Calculated maximum gap near the Fermi level, substitution energy, change in volume per atom and distance to the site's neighbours of point defects in crystals that contain silicon

This table holds the maximum gap near the Fermi level, substitution energy, change in volume per atom and distance to the site's neighbours of 7 point defects in crystals that contain silicon. All values were computed in the unnamed plane-wave code at the PBEsol level.

| crystal | crystal structure | defect | max. gap near the Fermi level (eV) | substitution energy (eV) | change in volume (%) | mean distance to neighbours (Å) |
|---|---|---|---|---|---|---|
| HfSiO4 | I4_1/amd | Au-doped, cell of 48 atoms | 3.71 | 14.161 | −0.021 | 2.2755 |
| Si3N4 | P31c | Ga-doped, cell of 28 atoms | 4.60 | 3.859 | 2.133 | 1.8794 |
| K6Si2O7 | P2_1/c | Cl-doped, cell of 30 atoms | 3.14 | 3.663 | 7.689 | 2.3544 |
| SiGeN2O | P2_1 | B-doped, cell of 30 atoms | 3.47 | 3.062 | −2.484 | 1.5489 |
| Si2GeO6 | C2 | Sb-doped, cell of 36 atoms | 2.36 | 2.732 | 3.326 | 1.9689 |
| SiGe | zinc blende | Bi-doped, cell of 54 atoms | 0.27 | 1.386 | 1.469 | 2.6770 |
| ZnCu2SiTe4 | I-42m | Ag-doped, cell of 32 atoms | 0.24 | 0.616 | 0.363 | 2.7040 |

As a tendency, the crystals with the larger maximum gaps near the Fermi level are also those with the higher substitution energies, with some exceptions. One case against the tendency: Ga-doped Si3N4 has a maximum gap near the Fermi level of 4.60 eV and Au-doped HfSiO4 one of 3.71 eV, but the substitution energy of Ga-doped Si3N4 (3.859 eV) is lower than that of Au-doped HfSiO4 (14.161 eV). The highest substitution energy in the set belongs to Au-doped HfSiO4 at 14.161 eV, the lowest to Ag-doped ZnCu2SiTe4 at 0.616 eV. The energies listed are for neutral defects, where atoms are exchanged with the pure elements.